For 6 crystals of space group Pmm2 that contain silicon, the Fermi velocities were calculated with LDA, using FLEUR. The results are given in the table below. All calculations used structures that had been relaxed beforehand with PBEsol. No calculation was needed for the mean atomic mass, since it follows from the formula.

| crystal | mean Fermi velocity (×10⁵ m/s) | mean atomic mass (u) |
|---|---|---|
| BSi2N | 8.1 | 20.2 |
| CoNiSi2 | 3.3 | 43.4 |
| NbCrSiC | 2.4 | 46.2 |
| NbMoSiC | 4.0 | 57.2 |
| TaNbSiC | 2.9 | 78.5 |
| NbWSiC | 4.1 | 79.2 |

The Fermi velocity ranges from 2.4 ×10⁵ m/s for NbCrSiC to 8.1 ×10⁵ m/s for BSi2N. In this table, the Fermi velocity and the mean atomic mass show no clear relation to each other. The series NbCrSiC 2.4 ×10⁵ m/s, NbMoSiC 4.0 ×10⁵ m/s, NbWSiC 4.1 ×10⁵ m/s differs only in one element, taken further down the same group each time. Along it, the Fermi velocity increases steadily.